Using the unnamed code at the PBEsol level, we obtain the basal-plane product of resistivity and mean free path and bulk modulus of 8 crystals that contain indium, listed in the table.

| crystal | basal-plane product of resistivity and mean free path (×10⁻¹⁶ Ω m²) | bulk modulus (GPa) |
|---|---|---|
| GaInSbN (R3m) | 28.7 | 71.40 |
| In2Pd (P4/mmm) | 10.9 | 81.07 |
| InAgAu2 (I-4m2) | 10.0 | 128.11 |
| In2AuPd2 (P3m1) | 9.3 | 123.55 |
| InAg2Au (P4/mmm) | 8.9 | 114.74 |
| InAuPdSn (P3m1) | 8.2 | 105.53 |
| InNiCu (I4mm) | 7.9 | 140.84 |
| InNiCu2 (P4/mmm) | 7.6 | 149.22 |

Crystals with a higher bulk modulus mostly have a smaller basal-plane product of resistivity and mean free path. A comparison of InAgAu2 and InAuPdSn runs against this tendency. InAgAu2 has the higher bulk modulus of the two (128.11 GPa against 105.53 GPa), while its basal-plane product of resistivity and mean free path (10.0 ×10⁻¹⁶ Ω m²) is larger than that of InAuPdSn (8.2 ×10⁻¹⁶ Ω m²). The largest value of the bulk modulus belongs to InNiCu2 (149.22 GPa) and the smallest to GaInSbN (71.40 GPa).